For 6 crystals of space group R-3m, formation energies were calculated with LDA in GPAW. The table sums up what came out. Mean atomic mass is listed for reference only. It comes from the formula, not from the calculations.

```
crystal     formation energy (eV/atom)  mean atomic mass (u)
Zr2HfWF12                       -3.160                    48
MgZnO2                          -2.326                    30
NbAlN2                          -1.457                    37
Zr2HfWBr12                      -1.193                    94
Pb2SO                           -0.827                   116
GaSb                            -0.061                    96
```

In most cases a higher mean atomic mass goes along with a higher formation energy. Compare Zr2HfWF12 with MgZnO2: Zr2HfWF12 has the higher mean atomic mass, 48 u against 30 u, and still its formation energy is lower, -3.160 eV/atom against -2.326 eV/atom. GaSb comes out on top for formation energy with -0.061 eV/atom, while Zr2HfWF12 sits at the bottom with -3.160 eV/atom.